This file covers 11 bismuth-doped crystals. Their distance to the site's neighbours and substitution energy are results of calculations with r2SCAN+rVV10 in the unnamed plane-wave code, not measured values.

| crystal | crystal structure | defect | mean distance to neighbours (Å) | substitution energy (eV) |
|---|---|---|---|---|
| Hf2Te3Se | P3m1 | Bi-doped, cell of 24 atoms | 3.1636 | 1.908 |
| BaZrO3 | I4/mcm | Bi-doped, cell of 40 atoms | 2.1931 | 8.764 |
| MoTe2 | P6_3/mmc | Bi-doped, cell of 24 atoms | 3.0489 | 3.433 |
| LiNbO3 | R3c | Bi-doped, cell of 40 atoms | 2.3596 | 5.918 |
| ReMo3S8 | Pmm2 | Bi-doped, cell of 24 atoms | 2.6151 | 6.039 |
| SrHfO3 | I4/mcm | Bi-doped, cell of 40 atoms | 2.1768 | 9.322 |
| Mo2TeSeS2 | P3m1 | Bi-doped, cell of 36 atoms | 2.8511 | 2.199 |
| TaSnSe4 | P-3m1 | Bi-doped, cell of 24 atoms | 2.8232 | 1.469 |
| GeS2 | P4_2/nmc | Bi-doped, cell of 24 atoms | 2.6846 | 1.634 |
| Nb3Sn | Pm-3n | Bi-doped, cell of 32 atoms | 2.9893 | 0.709 |
| Ge2SnSb2Te6 | R3m | Bi-doped, cell of 33 atoms | 3.0381 | 0.074 |

The distance to the site's neighbours ranges from 2.1768 Å for Bi-doped SrHfO3 to 3.1636 Å for Bi-doped Hf2Te3Se. Across the table, the distance to the site's neighbours mostly falls as the substitution energy rises, though not in every case. Bi-doped MoTe2 and Bi-doped TaSnSe4 run against the tendency: with a substitution energy of 3.433 eV against 1.469 eV, Bi-doped MoTe2 has the higher substitution energy, whereas its distance to the site's neighbours, 3.0489 Å against 2.8232 Å, is larger. The mean distance to the site's neighbours is 2.2432 Å for the 3 crystals that contain oxygen and 2.9017 Å for the rest of the table.

The energies listed refer to neutral defects, for which atoms are exchanged with the pure elements.